For 8 films with (110) faces, the mean nearest-neighbour distance, work function and surface energy were calculated with revPBE using SIESTA, and the results are collected in the following table.

```
crystal,crystal structure,film,mean nearest-neighbour distance (Å),work function (eV),surface energy (J/m²)
TiN(110),rock salt,5.9 Å,2.0265,2.83,2.663
LaMgAlAu(110),F-43m,7.6 Å,3.0077,3.06,0.835
LiAg(110),CsCl type,13.4 Å,2.7624,3.18,0.632
TiZn2Ni2Au(110),P4mm,8.4 Å,2.5184,3.86,1.570
PdSn4(110),Ccce,8.6 Å,2.7789,3.94,0.454
W(110),bcc,11.3 Å,2.7180,4.40,3.328
AlNi(110),CsCl type,12.3 Å,2.4869,4.51,1.651
BP(110),zinc blende,4.8 Å,1.9529,5.76,1.876
```

Crystals with a larger mean nearest-neighbour distance tend to have a lower surface energy, although the relation is not strict. Not every pair follows this rule. With 2.7180 Å against 2.4869 Å, W(110) has a larger mean nearest-neighbour distance than AlNi(110), but its surface energy is higher: 3.328 J/m² compared with 1.651 J/m². Among the crystals in the table, LaMgAlAu(110) has the largest mean nearest-neighbour distance, at 3.0077 Å, and BP(110) the smallest, at 1.9529 Å.